Mean nearest-neighbour distance and minimum optical phonon frequency of crystals of space group Cm

For 15 crystals of space group Cm, we worked out the mean nearest-neighbour distance and minimum optical phonon frequency. The method was rVV10, and the program was the unnamed code. The table shows the values. Unlike the other columns, the mean atomic mass is not calculated. It is taken from the formula.

```
crystal      mean atomic mass (u)  mean nearest-neighbour distance (Å)  min. optical phonon at Γ (cm⁻¹)
Bi4TeSe5                    135.8                                 2.97                               37
W3Te5O                      133.9                                 2.47                               49
BiSb3Te2Se4                 114.5                                 2.96                               39
Sb4TeSe5                    100.9                                 2.90                               38
ZrHf2Se4S2                   92.0                                 2.63                               52
Sc3BiTe2Se4                  91.5                                 2.78                               45
Ge7SnSe8                     78.7                                 2.62                               24
Ge7SnS8                      55.2                                 2.49                               39
Ge7SnO8                      47.2                                 1.97                               33
AsP3                         42.0                                 2.29                              108
AlB2SbN2                     33.1                                 1.67                              -96
InB2PN2                      32.6                                 1.65                              -85
AlB2AsN2                     25.3                                 1.62                              -77
GaB2PN2                      25.1                                 1.61                              -86
Al3B4N7                      15.9                                 1.53                             -112
```

In most cases, a higher mean atomic mass goes with a higher minimum optical phonon frequency. There may be exceptions. Bi4TeSe5 does not fit the trend when compared with AsP3. It has the higher mean atomic mass of the two (135.8 u and 42.0 u). However, its minimum optical phonon frequency is lower (37 cm⁻¹ and 108 cm⁻¹). In the series Ge7SnO8 33 cm⁻¹, Ge7SnS8 39 cm⁻¹, Ge7SnSe8 24 cm⁻¹, one element moves down its group. The minimum optical phonon frequency does not change in one direction only. The mean minimum optical phonon frequency is -91 cm⁻¹ for the 5 crystals that contain boron. It is 46 cm⁻¹ for the other crystals. AsP3 has the highest minimum optical phonon frequency in the table, at 108 cm⁻¹. Al3B4N7 has the lowest minimum optical phonon frequency, at -112 cm⁻¹. In the table, a negative phonon frequency stands for an imaginary frequency. An imaginary frequency means that the structure is not stable in this form.